## Calculated density and formation energy for crystals that contain germanium

The table covers 16 crystals that contain germanium. For each one it lists the density and formation energy, as calculated in MACE 0.3.16 with MACE-MPA-0.

```
crystal,structure,density (g/cm³),formation energy (eV/atom)
Pt8SiGe3,P-6m2,15.8,-0.3244
LaSiGe,I-4m2,5.8,-0.6645
CoPdSiGe,P2_1,8.2,-0.3313
CdGeCO,P3m1,5.8,0.2763
Si3GeO8,P3,2.4,-2.6704
TiCoGe,P-62m,7.2,-0.6078
Co3PtSi3Ge,R3,9.1,-0.4333
SiGe5,Imm2,4.8,0.0078
Ge3P4,P-43m,3.9,0.0413
ZrGe3O8,Cmmm,5.7,-2.1292
Al2Pt9Ge,P4/mmm,17.1,-0.5622
Ge7SnC4,Cm,5.7,0.5139
V3Ge,Pm-3n,7.1,-0.3269
Ge3PbO8,Cmmm,7.0,-1.5112
Co3NiSiGe,Pm,8.4,-0.3332
GeSb,NiAs type,6.4,0.1696
```

In this table there is no clear relation between formation energy and density. The formation energy hardly differs between Pt8SiGe3 (-0.3244 eV/atom) and V3Ge (-0.3269 eV/atom). The density, on the other hand, does: 15.8 g/cm³ against 7.1 g/cm³.